Crystals that contain iridium: formation energy, mean nearest-neighbour distance and density

Calculations with PBE, performed in CP2K, yield the formation energy, mean nearest-neighbour distance and density of the 10 crystals that contain iridium listed below.

| crystal | structure | formation energy (eV/atom) | mean nearest-neighbour distance (Å) | density (g/cm³) |
|---|---|---|---|---|
| Pd2Ir | Cmmm | 0.1587 | 2.71 | 14.91 |
| IrSn4 | Ccce | −0.1051 | 2.80 | 9.09 |
| Al9NiAgIr | P4mm | −0.1902 | 2.72 | 5.47 |
| Al5CoIr | Cm | −0.3193 | 2.54 | 6.39 |
| NbAl2Ir | I-4m2 | −0.4656 | 2.75 | 9.08 |
| PdIr3Si2Ge2 | Pm | −0.4730 | 2.45 | 11.89 |
| Al9Ir2 | P2_1/c | −0.5093 | 2.54 | 5.77 |
| NbIrW2O8 | Cmmm | −1.8169 | 1.99 | 9.47 |
| TiIrO4 | Cmmm | −1.8686 | 1.99 | 7.75 |
| Sr2TiIrO6 | P4/mbm | −2.3986 | 2.10 | 6.84 |

The mean nearest-neighbour distance and the formation energy tend to rise together across the table. An exception is NbAl2Ir compared with Pd2Ir. Although NbAl2Ir has the larger mean nearest-neighbour distance, 2.75 Å against 2.71 Å, its formation energy of −0.4656 eV/atom is lower than the 0.1587 eV/atom of Pd2Ir.